# Films with (110) faces compared by band gap and ionisation energy

What follows is a table of 10 films with (110) faces, each given with its band gap and ionisation energy. None of these figures was measured: they come from calculations with PW91, carried out in Quantum ESPRESSO 7.5. All structures entered the calculations already relaxed, the relaxation having been done with PBEsol.

| crystal | crystal structure | film | band gap (eV) | ionisation energy (eV) |
|---|---|---|---|---|
| GaSb(110) | zinc blende | 10.8 Å | 0.46 | 4.5 |
| YScN2(110) | P4/mmm | 4.7 Å | 0.38 | 2.8 |
| InAs(110) | zinc blende | 12.9 Å | 0.56 | 4.9 |
| LiAgCl2(110) | – | 7 Å, Ag at the surface | 2.03 | 6.1 |
| InP(110) | zinc blende | 8.3 Å | 1.29 | 5.2 |
| Si3Ge2(110) | C2/m | 7.7 Å, H-capped | 1.49 | 4.9 |
| SiGe(110) | zinc blende | 9.8 Å, H-capped | 1.10 | 4.6 |
| LiCl(110) | – | 7 Å, Li at the surface | 5.10 | 6.8 |
| HfNF(110) | half-Heusler | 16.3 Å | 3.16 | 5.0 |
| TlBr(110) | rock salt | 18.6 Å | 2.25 | 5.2 |

Among these crystals, LiCl(110) has the largest band gap, at 5.10 eV, and YScN2(110) the smallest, at 0.38 eV. Crystals with a higher ionisation energy tend, on the whole, to have a larger band gap as well. One departure from the rule concerns LiAgCl2(110) and HfNF(110). Although LiAgCl2(110) has the higher ionisation energy (6.1 eV, compared with 5.0 eV), its band gap of 2.03 eV is smaller than the 3.16 eV of HfNF(110).